**Calculated degree of spin polarisation near the Fermi level, maximum atomic spin moment and density of states near the Fermi level of crystals of four elements**

Calculated values of degree of spin polarisation near the Fermi level, maximum atomic spin moment and density of states near the Fermi level for 13 crystals of four elements are collected in the table. The calculations used PBE in the unnamed plane-wave code. All structures come from an earlier relaxation with PBEsol, a different method. The mean atomic mass is not a result of the calculations but follows directly from the formula.

```
crystal              degree of spin polarisation (%)  max. spin moment of an atom (μB)  DOS within 0.2 eV of the Fermi level (states/eV per atom)  mean atomic mass (u)
Mn3Ni2PtSb3 (P3m1)                             92.10                              3.62                                                        0.2                    94
Mn3Au2PtSb3 (P3m1)                              2.79                              4.12                                                        0.3                   124
Mg2CdFeO4 (P4/mmm)                             69.53                              2.74                                                        0.4                    35
Mn3Cu2PtSb3 (P3m1)                             11.38                              3.87                                                        0.4                    95
Mn3Co2PtSb3 (P3m1)                             81.71                              3.35                                                        0.4                    94
TaV2CrC4 (C2/m)                                 3.91                              1.38                                                        0.5                    48
Mn3PtRu2Sb3 (P3m1)                              3.17                              3.48                                                        0.7                   103
TiCo2Pt2Ge (P-6m2)                             13.73                              1.22                                                        0.8                   105
CoNi2PtMo4 (P4/mmm)                            10.00                              0.90                                                        0.8                    94
Fe4CoNi2Pt (P4/mmm)                            28.22                              2.63                                                        0.9                    74
FeCo3Ni3Pt (Pmm2)                              66.42                              2.55                                                        1.0                    75
CoNi2Cu4Pt (P4/mmm)                            61.90                              1.69                                                        1.2                    78
CoNi2PtRu4 (P4/mmm)                             5.82                              1.34                                                        1.3                    97
```

On the whole, the crystals with a higher density of states near the Fermi level are those with a smaller maximum atomic spin moment, with some exceptions. Compare CoNi2Cu4Pt with CoNi2PtMo4: CoNi2Cu4Pt has the higher density of states near the Fermi level, 1.2 states/eV per atom against 0.8 states/eV per atom, and still its maximum atomic spin moment (1.69 μB) is larger than that of CoNi2PtMo4 (0.90 μB). Fe4CoNi2Pt and TaV2CrC4 also go against the tendency. The density of states near the Fermi level of Fe4CoNi2Pt is higher, 0.9 states/eV per atom compared with 0.5 states/eV per atom, but the maximum atomic spin moment of Fe4CoNi2Pt is larger, 2.63 μB compared with 1.38 μB. CoNi2PtRu4 shows the highest density of states near the Fermi level here (1.3 states/eV per atom), Mn3Ni2PtSb3 the lowest (0.2 states/eV per atom).